Calculated volume per atom and density for crystals of space group P4/mmm

Table lists 9 crystals of space group P4/mmm with volume per atom and density, calculated with PBE in VASP.

```
crystal,volume per atom (Å³),density (g/cm³)
Ta2NbCo9,11.979,11.381
ZrMoN2,11.148,8.013
CoNi3Si8,13.182,4.825
GdBi2BrO4,18.220,8.192
Sr3Hf2NbO9,13.925,6.811
TiNbCo6,11.857,8.655
La6AlAs,29.865,6.501
GaPt6As,15.679,17.410
MnCuAg2,15.768,8.800
```

Range of volume per atom: from 11.148 Å³ for ZrMoN2 to 29.865 Å³ for La6AlAs. Checked density against volume per atom: no clear connection in these data.

For reference, density in g/cm³ equals 1.6605 times the mean atomic mass in u, divided by the volume per atom in Å³. Crystals that contain cobalt: 3, mean volume per atom 12.339 Å³. All others: mean 17.434 Å³.